# Films with (11-20) faces: calculated surface energy, minimum direct gap and ionisation energy

The table below lists the surface energy, minimum direct gap and ionisation energy of 11 films with (11-20) faces. All values were calculated with PBE in VASP 6.6.1.

\begin{tabular}{lrrrrr}
\hline
crystal & crystal structure & film & surface energy (J/m²) & minimum direct gap (eV) & ionisation energy (eV) \\
\hline
GaIn2SbP2(11-20) & P3m1 & 4.3 Å & 0.29 & 1.71 & 5.241 \\
Cd5SeS4(11-20) & R3m & 4.2 Å & 0.26 & 2.06 & 5.950 \\
MgSiN2(11-20) & P3m1 & 7.8 Å & 0.88 & 1.66 & 4.788 \\
ScAlGaN3(11-20) & P3m1 & 4.6 Å & 2.48 & 0.44 & 4.078 \\
BN(11-20) & wurtzite & 7.7 Å & 2.17 & 4.23 & 6.626 \\
MgZn2O3(11-20) & P3m1 & 4.9 Å & 1.05 & 1.95 & 5.652 \\
LiMgH3(11-20) & R3c & 7.4 Å & 0.60 & 3.30 & 5.370 \\
Al2Ga2Sb3As(11-20) & R3m & 10.8 Å & 0.47 & 0.68 & 4.759 \\
ScAlN2(11-20) & R-3m & 9.2 Å & 2.50 & 1.37 & 3.781 \\
NaBiSeS(11-20) & R3m & 4.1 Å & 0.23 & 2.37 & 4.904 \\
InCuTe2(11-20) & P3m1 & 4.4 Å & 0.18 & 1.15 & 4.911 \\
\hline
\end{tabular}

Among these crystals, ScAlGaN3(11-20) had the smallest minimum direct gap (0.44 eV) and BN(11-20) the largest (4.23 eV). On the whole, the minimum direct gap increased with the ionisation energy, so that crystals with a higher ionisation energy mostly had a larger minimum direct gap. An exception to this tendency was GaIn2SbP2(11-20): its ionisation energy was higher than that of NaBiSeS(11-20) (5.241 eV against 4.904 eV), yet its minimum direct gap was smaller (1.71 eV against 2.37 eV). A further exception was Cd5SeS4(11-20), which had a higher ionisation energy than LiMgH3(11-20) (5.950 eV against 5.370 eV), yet its minimum direct gap of 2.06 eV was smaller than that of LiMgH3(11-20), at 3.30 eV.